## Calculated change in volume per atom, distance to the site's neighbours and substitution energy for point defects in crystals that contain strontium

Here you find 10 point defects in crystals that contain strontium, each with its change in volume per atom, distance to the site's neighbours and substitution energy. These numbers come from MACE-MPA-0 calculations run in MACE.

```
crystal      crystal structure                      defect  change in volume (%)  mean distance to neighbours (Å)  substitution energy (eV)
BaSrBrN                    R3m   C-doped, cell of 28 atoms                 1.443                             2.80                     2.781
SrHfSb4                   Aem2   W-doped, cell of 24 atoms                 0.606                             2.99                     2.218
Sr2SnO4                   Cmce  Ga-doped, cell of 28 atoms                -1.522                             2.03                     0.796
Sr2ZnN2                 I4/mmm  Ag-doped, cell of 25 atoms                 0.749                             2.06                     1.059
Sr2ZrTiO6                 I4/m  Cl-doped, cell of 40 atoms                 2.693                             2.42                     2.912
SrYPb6                   Fm-3m  Ga-doped, cell of 32 atoms                -0.934                             3.42                     0.111
SrHfP2                    R-3m  Eu-doped, cell of 28 atoms                -0.726                             2.97                    -0.396
SrSnO3                    Imma  Bi-doped, cell of 30 atoms                 2.985                             2.20                     2.367
SrGa2Te2Se2               Cccm  Sb-doped, cell of 28 atoms                 1.221                             2.68                     1.894
Sr2RuO4                 I4/mmm   P-doped, cell of 35 atoms                 3.436                             2.21                     4.444
```

On the whole, a higher substitution energy tends to come with a larger change in volume per atom. Ga-doped Sr2SnO4 and Eu-doped SrHfP2 go against this tendency. With a substitution energy of 0.796 eV, Ga-doped Sr2SnO4 is above Eu-doped SrHfP2 (-0.396 eV), while the change in volume per atom of Ga-doped Sr2SnO4, -1.522 %, is smaller than that of Eu-doped SrHfP2, -0.726 %. We treat neutral defects only, with energies for atoms exchanged with the pure elements.